## Calculated defect formation energy and maximum gap near the Fermi level for oxygen vacancies

Using Quantum ESPRESSO with PBEsol, I calculated the defect formation energy and maximum gap near the Fermi level of 14 oxygen vacancies, as listed below.

\begin{tabular}{lrrrr}
\hline
crystal & crystal structure & defect & defect formation energy (eV) & max. gap near the Fermi level (eV) \\
\hline
BaO2 & I4/mmm & O vacancy, cell of 23 atoms & -2.2 & 2.2 \\
MgO & wurtzite & O vacancy, cell of 35 atoms & 0.8 & 2.1 \\
SiO2 & P4\_32\_12 & O vacancy, cell of 23 atoms & 0.9 & 5.6 \\
Ba2H3NO6 & P-62m & O vacancy (3-fold site), cell of 23 atoms & 1.5 & 2.6 \\
Ga2O3 & R-3c & O vacancy, cell of 39 atoms & 1.6 & 2.1 \\
ScInCu2O4 & P-3m1 & O vacancy (site 1 of 2), cell of 31 atoms & 4.0 & 1.4 \\
Al2Ga2GeO8 & C2/m & O vacancy (next to 1 Ga and 2 Ge), cell of 25 atoms & 4.4 & 2.5 \\
GaCuW2O8 & P2 & O vacancy (site 2 of 4), cell of 23 atoms & 4.7 & 0.7 \\
SrLaGaO4 & I4mm & O vacancy (next to 2 Ga), cell of 34 atoms & 4.9 & 1.6 \\
Ba2ZnWO6 & Fm-3m & O vacancy, cell of 39 atoms & 5.3 & 1.5 \\
AlInO3 & P6\_3/mmc & O vacancy (3-fold site), cell of 29 atoms & 6.2 & 0.9 \\
YAlO3 & Imma & O vacancy (5-fold site), cell of 39 atoms & 6.6 & 2.6 \\
Ba2ZrHfO6 & P4/mmm & O vacancy (next to 2 Hf), cell of 29 atoms & 6.8 & 2.7 \\
LiAlO2 & R-3m & O vacancy, cell of 27 atoms & 6.9 & 4.1 \\
\hline
\end{tabular}

Plotting the defect formation energy against the maximum gap near the Fermi level for these crystals gave no clear pattern. In terms of maximum gap near the Fermi level, the O vacancy in SiO2 was at the top with 5.6 eV and the O vacancy in GaCuW2O8 at the bottom with 0.7 eV. The defects were neutral, and their energies were for atoms exchanged with the pure elements.